### Calculated density, formation energy and effective hole mass of crystals that contain zirconium

The calculations cover 8 crystals that contain zirconium. They were run with RPBE in SIESTA. The table collects the resulting density, formation energy and effective hole mass. Unlike the other columns, the mean atomic mass is not computed. It is taken from the formula.

| crystal | density (g/cm³) | formation energy (eV/atom) | mean atomic mass (u) | hole mass (mₑ) |
|---|---|---|---|---|
| ZrSn3S8 (R-3m) | 3.8 | -0.696 | 58.65 | 1.12 |
| ZrSi2SnO8 (Immm) | 5.1 | -2.123 | 32.84 | 1.74 |
| LiZrHfBiO6 (I-4) | 7.0 | -2.455 | 58.16 | 1.55 |
| ZrHfPb2O6 (P4mm) | 8.6 | -2.516 | 78.01 | 0.65 |
| ZrHfSi2O8 (Immm) | 5.9 | -2.736 | 37.82 | 1.78 |
| LiScZrHfO6 (I-4) | 5.4 | -2.956 | 41.76 | 1.29 |
| LiYZrHfO6 (I-4) | 5.8 | -3.054 | 46.16 | 1.23 |
| Sr3ZrHfTiO9 (Amm2) | 5.7 | -3.208 | 48.30 | 1.50 |

- A higher mean atomic mass usually means a smaller effective hole mass in this table. The link is a tendency, not an exact one.
- LiZrHfBiO6 and LiScZrHfO6 do not fit the tendency. LiZrHfBiO6 has a higher mean atomic mass (58.16 u, against 41.76 u for LiScZrHfO6). Its effective hole mass is larger all the same (1.55 mₑ, against 1.29 mₑ).
- Of all crystals in the table, ZrHfSi2O8 has the largest effective hole mass, at 1.78 mₑ. The smallest effective hole mass belongs to ZrHfPb2O6, at 0.65 mₑ.